# Single layers and their calculated ionisation energy and mean nearest-neighbour distance

All ionisation energy and mean nearest-neighbour distance values for the 13 single layers below were calculated in the unnamed plane-wave code at the LDA level.

| crystal | ionisation energy (eV) | mean nearest-neighbour distance (Å) |
|---|---|---|
| MgZnBr4 | 7.218 | 2.586 |
| WMoTe4 | 5.044 | 2.690 |
| MoTe2 | 5.129 | 2.688 |
| HfS2 | 6.389 | 2.511 |
| ScTeCl | 7.090 | 2.414 |
| PbIBr | 6.532 | 3.050 |
| HfSe2 | 5.565 | 2.635 |
| MgHgBr4 | 6.956 | 2.670 |
| GaTeCl | 6.513 | 2.315 |
| PbBr2 | 7.047 | 2.990 |
| AsTeCl | 5.745 | 2.374 |
| MgMnBr4 | 5.856 | 2.622 |
| GeP | 5.804 | 2.324 |

The mean nearest-neighbour distance ranges from 2.315 Å for GaTeCl up to 3.050 Å for PbIBr. Across these entries, the mean nearest-neighbour distance does not follow the ionisation energy in any recognizable way. ScTeCl and PbBr2 have nearly the same ionisation energy, 7.090 eV and 7.047 eV, but clearly different values of the mean nearest-neighbour distance, 2.414 Å and 2.990 Å.